## Computed Debye temperature, elastic constant C44 and mean nearest-neighbour distance for crystals that contain manganese

Calculations with SevenNet-l3i5, performed in SevenNet, provide the Debye temperature, elastic constant C44 and mean nearest-neighbour distance of the 12 crystals that contain manganese shown below.

```
crystal     structure  elastic Debye temperature (K)  C44 (GPa)  mean nearest-neighbour distance (Å)
V2MnFe         P4/mmm                            349       36.3                                 2.48
Mn3Ga           Pm-3n                            433       67.3                                 2.34
TaMnAlIr        F-43m                            175       60.6                                 2.66
TiVMnFe          P4mm                            337       24.4                                 2.50
MnCo9Pt2        P-3m1                            411       71.6                                 2.51
Ta2MnFe        P4/mmm                            214       28.0                                 2.62
MnCu3      Cu3Au type                            320       62.3                                 2.61
MnCo4Ni3        P-4m2                            474      132.9                                 2.47
MnAg3      Cu3Au type                            211       32.7                                 2.90
MnAlCoCu         P4mm                            411       98.8                                 2.50
NbMnGaCo        F-43m                            205       29.8                                 2.59
Mn3Ni3Ge2        R-3m                            303       45.4                                 2.42
```

Across the table, the mean nearest-neighbour distance is usually smaller where the Debye temperature is higher. Against this tendency, the mean nearest-neighbour distance of MnCo9Pt2 is larger than that of Mn3Ni3Ge2, 2.51 Å as opposed to 2.42 Å, even though MnCo9Pt2 has the higher Debye temperature of the two (411 K as opposed to 303 K).